A table of shear modulus and bulk modulus for crystals that contain zinc

We calculated the shear modulus and bulk modulus of 17 crystals that contain zinc with MACE-MPA-0, using MACE, and list them in the table.

```
crystal         structure  shear modulus (GPa)  bulk modulus (GPa)
ZnInPt6            P4/mmm                57.43              190.08
Zn2NiPt3             C2/m                66.17              183.57
Zn2Ni3Pd3N2          P4mm                52.46              171.00
Mg3ZnCd2O6           C2/m                64.16              138.31
CaZnO2           I4_1/amd                60.48              121.74
Mg6ZnCdO8              Cm                40.68              111.12
Zn2GeO3                C2                33.75              102.24
ZnSiO3                 Cm                45.41               97.45
Zn2AgAu            P4/mmm                18.86               95.27
Zn2Al5               C2/m                19.06               74.67
ZnS           zinc blende                31.00               70.89
ZnGaAu       half-Heusler                 7.35               70.79
MgZn2Cd2S5            R3m                19.91               56.72
Zn5TeSe2S2           Imm2                24.54               56.30
ZrZn4Bi2As2        P4/mmm                13.99               49.84
ZnTe            rock salt                22.20               47.26
Mg2Zn2Te3Se           R3m                16.57               41.25
```

The shear modulus ranges from 7.35 GPa for ZnGaAu up to 66.17 GPa for Zn2NiPt3. On the whole, the bulk modulus is higher where the shear modulus is higher, although the rule is not strict.

Not every pair fits, however. Compared with Zn2AgAu, Zn5TeSe2S2 has the higher shear modulus, 24.54 GPa against 18.86 GPa, and still its bulk modulus of 56.30 GPa is lower than the 95.27 GPa of Zn2AgAu. The mean shear modulus is 48.90 GPa for the 5 crystals that contain oxygen and 29.13 GPa for those that do not.